The table below lists the degree of spin polarisation near the Fermi level and net spin moment per atom of 20 crystals that contain nickel, as calculated with LDA in GPAW. Before the present calculations, PBEsol had been used to relax the crystal structures. The mean atomic mass is given by the composition and is therefore independent of the calculations reported here.

```
crystal      structure  degree of spin polarisation (%)  net moment per atom (μB)  mean atomic mass (u)
LiNiO2            R-3m                               98                       0.2                  24.4
FeCo2NiB2           Cm                               43                       0.5                  42.3
MnNi         CsCl type                               51                       2.1                  56.8
MnFe2Ni5          Cmmm                                7                       1.3                  57.5
MnFeCo3Ni3        R-3m                                0                       1.2                  58.0
La2MnNiS6        Fm-3m                               13                       0.3                  58.4
CoNi            P4/mmm                               72                       1.1                  58.8
Co5Ni             P2/m                               68                       1.4                  58.9
CrNiGe        P6_3/mmc                                3                       0.6                  61.1
FeNi6Sb         P4/mmm                               46                       0.6                  66.2
Ni3Pd             Imm2                               82                       0.6                  70.6
Co3Ni2Pd3         Pmm2                               74                       0.9                  76.7
Ti2Ta2Co5Ni       P4mm                                3                       0.0                  81.1
FeNiPd2         P4/mmm                               65                       1.1                  81.8
MnFeNiPt          P4mm                               56                       1.8                  91.1
Fe2NiPt           Pmmm                               31                       1.6                  91.4
FeNi2Pt           Pmmm                               48                       1.0                  92.1
Co2NiPt           P3m1                               58                       1.1                  92.9
NiAgRh6          P-6m2                               19                       0.4                  98.0
Co3Ni2Pt3         Pmm2                               55                       0.9                 109.9
```

At the upper end of the range, MnNi reaches a net spin moment per atom of 2.1 μB. At the lower end stands Ti2Ta2Co5Ni, with 0.0 μB. A comparison of degree of spin polarisation near the Fermi level and net spin moment per atom across the table reveals no clear trend. Taking separately the 5 crystals that contain manganese, one obtains a mean net spin moment per atom of 1.3 μB. The other crystals give a mean of 0.8 μB.